Using VASP 6.6.1 with r2SCAN, effective hole mass and effective electron mass were computed for 8 crystals that contain antimony, and these values make up the table below. The crystal structures used here had previously been relaxed with PBEsol. Mean atomic masses need no calculation of this kind, since they follow from the formula.

<table>
<tr><th>crystal</th><th>hole mass (mₑ)</th><th>mean atomic mass (u)</th><th>electron mass (mₑ)</th></tr>
<tr><td>ScAl2InSb4 (Pmm2)</td><td>0.316</td><td>87.6</td><td>0.6</td></tr>
<tr><td>Al2GaSb3 (I-4m2)</td><td>0.157</td><td>81.5</td><td>0.1</td></tr>
<tr><td>AlInSbP (P-4m2)</td><td>0.173</td><td>73.6</td><td>0.1</td></tr>
<tr><td>AlGaSbAs (R3m)</td><td>0.149</td><td>73.3</td><td>0.2</td></tr>
<tr><td>KNa4AgSb2 (R-3m)</td><td>0.427</td><td>60.3</td><td>0.5</td></tr>
<tr><td>TaSbO5 (Pm)</td><td>2.056</td><td>54.7</td><td>0.5</td></tr>
<tr><td>K3Sb2Cl9 (P321)</td><td>0.755</td><td>48.6</td><td>0.9</td></tr>
<tr><td>NaV4SbO12 (P-1)</td><td>3.820</td><td>30.0</td><td>3.5</td></tr>
</table>

Of all entries, NaV4SbO12 shows the largest effective hole mass (3.820 mₑ), while AlGaSbAs shows the smallest (0.149 mₑ). Effective hole mass and effective electron mass tend to move together here, a larger effective hole mass mostly coming with a larger effective electron mass.

Against the tendency, AlInSbP combines a larger effective hole mass than AlGaSbAs (0.173 mₑ against 0.149 mₑ) with an effective electron mass that is smaller (0.1 mₑ against 0.2 mₑ). Among the crystals, 4 contain aluminium. Their mean effective hole mass is 0.199 mₑ, while that of the others is 1.764 mₑ.